A table of transverse speed of sound and longitudinal speed of sound for crystals of space group P-6

For 8 crystals of space group P-6 I computed the transverse speed of sound and longitudinal speed of sound with PBEsol in the unnamed plane-wave code. The table gives the results.

```
crystal,transverse speed of sound (km/s),longitudinal speed of sound (km/s)
Ba3Na3Bi2P,1.925,3.23
Ba3Na3BiP2,2.089,3.58
Ca3Ag3As2P,2.773,4.79
Ta2WN3,3.105,5.96
HfTaVN3,3.672,6.48
ZrTaVN3,4.056,7.19
TaVMoP3,4.056,6.91
TiTaVN3,4.360,7.68
```

Most crystals with a higher transverse speed of sound also have a higher longitudinal speed of sound. The transverse speed of sound ranges from 1.925 km/s for Ba3Na3Bi2P to 4.360 km/s for TiTaVN3.